Point defects in crystals that contain nitrogen: calculated gap between filled and empty levels and outward shift of the neighbours

The entries of the following table give the gap between filled and empty levels and outward shift of the neighbours of 9 point defects in crystals that contain nitrogen, as computed with PBE in VASP 6.6.1.

| crystal | crystal structure | defect | gap between filled and empty levels (eV) | mean outward shift of neighbours (Å) |
|---|---|---|---|---|
| Al2PN | Cm | Al-on-P antisite, −2.25% biaxial strain in the (10-10) plane, cell of 32 atoms | 0.000 | -0.122 |
| ZnGeN2 | R3m | Ge-on-Zn antisite, cell of 28 atoms | 0.000 | -0.112 |
| Ga2PN | P3m1 | P vacancy (site 2 of 3), cell of 35 atoms | 0.000 | -0.089 |
| Y2Sc3N5 | C2/m | Sc-on-Y antisite, cell of 30 atoms | 0.096 | -0.066 |
| AlGa6InN8 | Cm | Al-on-Ga antisite (site 1 of 6), cell of 32 atoms | 1.447 | -0.052 |
| Sc2AlN3 | Immm | N vacancy (site 2 of 2), cell of 29 atoms | 0.000 | 0.071 |
| Y2GaInN4 | P-42m | In-on-Ga antisite, cell of 32 atoms | 0.501 | 0.174 |
| InAlN2 | Pmc2_1 | In-on-Al antisite, cell of 32 atoms | 1.160 | 0.221 |
| Al5BN6 | R3 | B vacancy, cell of 47 atoms | 0.579 | 0.372 |

The outward shift of the neighbours and the gap between filled and empty levels broadly rise together. Where the outward shift of the neighbours is larger, the gap between filled and empty levels is usually larger too. Comparing the N vacancy in Sc2AlN3 with the Sc-on-Y antisite in Y2Sc3N5 shows a departure from the tendency: the N vacancy in Sc2AlN3 has the larger outward shift of the neighbours (0.071 Å versus -0.066 Å) but the smaller gap between filled and empty levels (0.000 eV versus 0.096 eV). Among all entries, the largest outward shift of the neighbours is found for the B vacancy in Al5BN6 and the smallest outward shift of the neighbours for the Al-on-P antisite in Al2PN, with values of 0.372 Å and -0.122 Å respectively.